In the following table, 10 crystals of space group P3m1 are compared by their density of states near the Fermi level and Fermi velocity. These values come from calculations with PBE in CP2K. A separate method, PBEsol, was used to relax the crystal structures before these calculations were made. The mean atomic mass is included for comparison. It is found from the formula rather than from the calculations.

| crystal | mean atomic mass (u) | DOS within 0.2 eV of the Fermi level (states/eV per atom) | mean Fermi velocity (×10⁵ m/s) |
|---|---|---|---|
| CoIr | 126 | 2.05 | 2.3 |
| FeCoPt | 103 | 1.11 | 2.8 |
| MnCrGeP | 53 | 0.80 | 1.9 |
| VMoSiC | 47 | 0.75 | 2.5 |
| TiVCN | 31 | 0.74 | 2.2 |
| TiTaCN | 64 | 0.73 | 2.6 |
| TiNbCN | 42 | 0.72 | 2.5 |
| NbVCN | 42 | 0.65 | 2.9 |
| GaCuPtAs | 101 | 0.36 | 7.0 |
| InBAs2 | 69 | 0.17 | 4.2 |

Among these crystals, the Fermi velocity is highest for GaCuPtAs (7.0 ×10⁵ m/s) and lowest for MnCrGeP (1.9 ×10⁵ m/s). As a rough trend, the Fermi velocity is lower for crystals whose density of states near the Fermi level is higher. An exception is FeCoPt: its density of states near the Fermi level is higher than that of TiVCN (1.11 states/eV per atom against 0.74 states/eV per atom), yet its Fermi velocity is higher (2.8 ×10⁵ m/s against 2.2 ×10⁵ m/s). For TiVCN 2.2 ×10⁵ m/s, TiNbCN 2.5 ×10⁵ m/s, TiTaCN 2.6 ×10⁵ m/s, where only one element is replaced by the next one down its group, the Fermi velocity goes up with each step.